We used GPAW with PBE+D3(BJ) to calculate the defect formation energy and maximum gap near the Fermi level of 13 point defects in crystals that contain tungsten. The table shows the values.

\begin{tabular}{lrrrr}
\hline
crystal & crystal structure & defect & defect formation energy (eV) & max. gap near the Fermi level (eV) \\
\hline
WMoTe2Se2 & P3m1 & Li interstitial, cell of 25 atoms & -0.21 & 0.494 \\
WMoSe4 & P-6m2 & Mo vacancy, +0.75\% biaxial strain in the (0001) plane, cell of 23 atoms & 5.33 & 0.226 \\
WMoS4 & P-3m1 & S-on-Mo antisite, cell of 48 atoms & 5.87 & 0.284 \\
WSe2 & P6\_3/mmc & Li interstitial, −4.5\% biaxial strain in the (0001) plane, cell of 25 atoms & 0.15 & 0.864 \\
WMo3Se8 & Pmm2 & Se vacancy (site 4 of 4), cell of 23 atoms & 3.24 & 0.472 \\
W4Se3S5 & Cm & S-on-Se antisite (site 3 of 3), cell of 24 atoms & -0.59 & 0.864 \\
WMoTeS3 & Imm2 & S-on-Te antisite, cell of 24 atoms & -1.41 & 0.509 \\
WSeS & P3m1 & S-on-Se antisite (site 4 of 4), cell of 36 atoms & -0.65 & 0.641 \\
W4Se7S & P3m1 & H interstitial, cell of 37 atoms & 1.16 & 0.212 \\
W3MoS8 & P-6m2 & S vacancy (site 1 of 4), cell of 47 atoms & 3.49 & 0.390 \\
WMoTe2S2 & P3m1 & Te-on-S antisite (next to 3 Mo), cell of 24 atoms & 1.18 & 0.372 \\
W2Mo2TeSe7 & Pm & Te-on-Se antisite (site 6 of 7), cell of 24 atoms & 0.79 & 0.679 \\
W3MoSe5S3 & P3m1 & S-on-Se antisite (site 2 of 5), cell of 36 atoms & -0.61 & 0.564 \\
\hline
\end{tabular}

- The defect formation energy tends to be lower in crystals whose maximum gap near the Fermi level is larger.
- The tendency does not hold for the Li interstitial in WSe2 and the S-on-Te antisite in WMoTeS3. Although the maximum gap near the Fermi level of the Li interstitial in WSe2 is larger (0.864 eV against 0.509 eV), its defect formation energy is higher (0.15 eV against −1.41 eV).
- The S-on-Mo antisite in WMoS4 has the highest defect formation energy, at 5.87 eV, and the S-on-Te antisite in WMoTeS3 the lowest, at −1.41 eV.

Defect energies are given for neutral defects, with atoms exchanged with the pure elements.